## Table of mean nearest-neighbour distance, formation energy and effective electron mass for crystals of space group Pmma

Calculations with r2SCAN, performed in VASP 6.6.1, provide the mean nearest-neighbour distance, formation energy and effective electron mass of the 11 crystals of space group Pmma tabulated below.

| crystal | mean nearest-neighbour distance (Å) | formation energy (eV/atom) | electron mass (mₑ) |
|---|---|---|---|
| SnSiO4 | 1.7051 | -2.14 | 0.55 |
| Ca2SO | 2.5639 | -2.53 | 0.57 |
| SrCaSn2O6 | 2.1281 | -2.50 | 0.36 |
| AgHgSI | 2.5854 | -0.34 | 0.27 |
| ScAl2GaO6 | 1.8765 | -3.04 | 0.50 |
| LaYAl2O6 | 1.9823 | -3.66 | 0.72 |
| Sr2SiGeO6 | 1.9977 | -2.75 | 0.27 |
| BaSrPb2O6 | 2.2553 | -1.94 | 0.45 |
| LaHfNO2 | 2.1491 | -3.10 | 0.56 |
| HfSiO4 | 1.7144 | -3.25 | 0.74 |
| ZrSiO4 | 1.7226 | -3.19 | 0.95 |

Crystals with a larger effective electron mass tend to have a lower formation energy, although the relation is not strict. The trend does not hold for all pairs. The effective electron mass of SnSiO4 is larger than that of Sr2SiGeO6 (0.55 mₑ against 0.27 mₑ), but its formation energy is higher (-2.14 eV/atom against -2.75 eV/atom). Another case of this kind concerns Ca2SO and ScAl2GaO6. The effective electron mass of Ca2SO, at 0.57 mₑ, is larger than the 0.50 mₑ found for ScAl2GaO6. Nevertheless, its formation energy is higher, with -2.53 eV/atom compared with -3.04 eV/atom. Among the entries, AgHgSI has the highest formation energy, at -0.34 eV/atom, and LaYAl2O6 has the lowest formation energy, at -3.66 eV/atom. Calculations of this kind do not show whether all of these crystals can be made. Some of them exist only on paper.